For 15 crystals that contain arsenic, we calculated the heat capacity at 300 K and elastic constant C13 with PET-OMAD-S, using UPET. The results are collected in the table below.

| crystal | isobaric heat capacity at 300 K (J/(K·mol of atoms)) | C13 (GPa) |
|---|---|---|
| NbAs (WC type) | 23.32 | 132.29 |
| Al2AsP (I-42d) | 21.48 | 58.94 |
| Ga2AsP (I-42d) | 22.68 | 52.77 |
| ZnGeAs2 (I-42d) | 23.46 | 48.03 |
| AlGa2InAs4 (I-42m) | 23.26 | 47.41 |
| AlIn3As4 (I-42m) | 23.48 | 44.87 |
| Al4AsP3 (P3m1) | 21.14 | 42.15 |
| Ga2BAs3 (P3m1) | 22.11 | 42.07 |
| CaZnAsF (P4/nmm) | 23.72 | 39.34 |
| In3SbAs2 (I-4m2) | 24.03 | 38.83 |
| SrMg2As2 (P-3m1) | 23.87 | 24.04 |
| Ba2AsCl (R-3m) | 25.62 | 17.28 |
| KHgAs (P6_3/mmc) | 25.38 | 11.34 |
| K4CdAs2 (R-3m) | 25.32 | 7.77 |
| K4ZnAsP (R3m) | 24.91 | 7.58 |

On the whole, the heat capacity at 300 K falls as the elastic constant C13 rises. One exception is given by NbAs and Al4AsP3: the elastic constant C13 is higher for NbAs (132.29 GPa) than for Al4AsP3 (42.15 GPa), while the heat capacity at 300 K is higher for NbAs (23.32 J/(K·mol of atoms)) than for Al4AsP3 (21.14 J/(K·mol of atoms)). Another case runs against the tendency as well. Although the elastic constant C13 of ZnGeAs2 (48.03 GPa) is higher than that of Ga2BAs3 (42.07 GPa), the heat capacity at 300 K of ZnGeAs2 is higher than that of Ga2BAs3, with 23.46 J/(K·mol of atoms) against 22.11 J/(K·mol of atoms). Of the crystals listed, 3 contain potassium. Their heat capacity at 300 K averages 25.20 J/(K·mol of atoms), against 23.18 J/(K·mol of atoms) for the remaining ones.